## Table of transverse speed of sound and maximum zone-centre phonon frequency without LO shift for crystals of space group P-3m1 that contain molybdenum

Here are 11 crystals of space group P-3m1 that contain molybdenum with their transverse speed of sound and maximum zone-centre phonon frequency without LO shift. The values come from PET-MAD-S 1.6 calculations run in UPET. Mean atomic mass is listed for reference. It follows from the formula.

| crystal | transverse speed of sound (km/s) | mean atomic mass (u) | max. phonon at Γ, no LO shift (cm⁻¹) |
|---|---|---|---|
| Nb2Mo | 2.06 | 93.92 | 168.52 |
| TaMo2 | 2.57 | 124.28 | 190.57 |
| NbMo2 | 2.81 | 94.94 | 193.97 |
| HfMoN2 | 3.64 | 75.61 | 492.39 |
| NbMo3N4 | 4.46 | 54.60 | 561.09 |
| HfW2MoN4 | 3.69 | 87.27 | 575.37 |
| Hf2MoN3 | 2.80 | 82.49 | 584.64 |
| Ti2MoN3 | 4.49 | 38.95 | 586.75 |
| WMo2N3 | 3.90 | 69.63 | 602.78 |
| Zr3Mo3C2N4 | 4.12 | 53.46 | 641.96 |
| Ti3Mo3C2N4 | 4.99 | 42.63 | 684.28 |

The highest transverse speed of sound belongs to Ti3Mo3C2N4 (4.99 km/s), the lowest to Nb2Mo (2.06 km/s). Crystals with a higher transverse speed of sound mostly have a lower mean atomic mass, though not in every case. TaMo2 and Nb2Mo go against this. TaMo2 has the higher transverse speed of sound of the two (2.57 km/s against 2.06 km/s), yet its mean atomic mass is higher: 124.28 u against 93.92 u. The 8 crystals that contain nitrogen have a mean transverse speed of sound of 4.01 km/s, the others one of 2.48 km/s.